## Formation energy and mean nearest-neighbour distance of crystals that contain cobalt

Below you will find 17 crystals that contain cobalt, together with their formation energy and mean nearest-neighbour distance. These numbers were calculated using UPET 0.3.1 and PET-OMat-S. Unlike the other columns, the mean atomic mass is simply worked out from the formula of each crystal.

| crystal | formation energy (eV/atom) | mean nearest-neighbour distance (Å) | mean atomic mass (u) |
|---|---|---|---|
| Co2NiPt (Cmmm) | -0.0314 | 2.5569 | 92.9 |
| FeCoRuGe (F-43m) | -0.1290 | 2.5496 | 72.1 |
| CoW3Si8 (Immm) | -0.2164 | 2.5486 | 69.6 |
| ZrCoAs (half-Heusler) | -0.8774 | 2.5271 | 75.0 |
| Al5Co2Ir3 (C2/m) | -0.8098 | 2.5232 | 82.9 |
| ScMnCo (Imma) | -0.2662 | 2.5175 | 52.9 |
| CoIrMo6 (Pm-3) | -0.0252 | 2.5053 | 103.4 |
| Mn2Co2Ni3Pd (Pmm2) | -0.0527 | 2.4987 | 63.8 |
| Fe2Co3Ni2Pd (Pmm2) | -0.0175 | 2.4971 | 64.0 |
| Co2Pd (P-3m1) | 0.0733 | 2.4927 | 74.8 |
| TaCo4W (P-6m2) | -0.1054 | 2.4646 | 100.1 |
| MnFeCo2 (C2/m) | 0.0465 | 2.4531 | 57.2 |
| Al2Co2CuRh (P-4m2) | 0.0572 | 2.4206 | 56.4 |
| CoNi7Si4 (P-3m1) | -0.4855 | 2.3306 | 48.5 |
| CoCuSiGe (Pmc2_1) | -0.1155 | 2.3301 | 55.8 |
| VCo4Ni3Si4 (Pm) | -0.4502 | 2.3271 | 47.9 |
| ZrCoH2 (Cmmm) | -0.3088 | 1.9554 | 38.0 |

Of the crystals in the table, Co2NiPt has the largest mean nearest-neighbour distance, at 2.5569 Å, and ZrCoH2 has the smallest, at 1.9554 Å. In most cases, a crystal whose mean nearest-neighbour distance is larger also has a higher mean atomic mass. Compared with TaCo4W, CoW3Si8 has the larger mean nearest-neighbour distance (2.5486 Å against 2.4646 Å), yet its mean atomic mass of 69.6 u is lower than the 100.1 u of TaCo4W. A calculation like this says nothing about whether all of these crystals can be made. Some exist only on paper.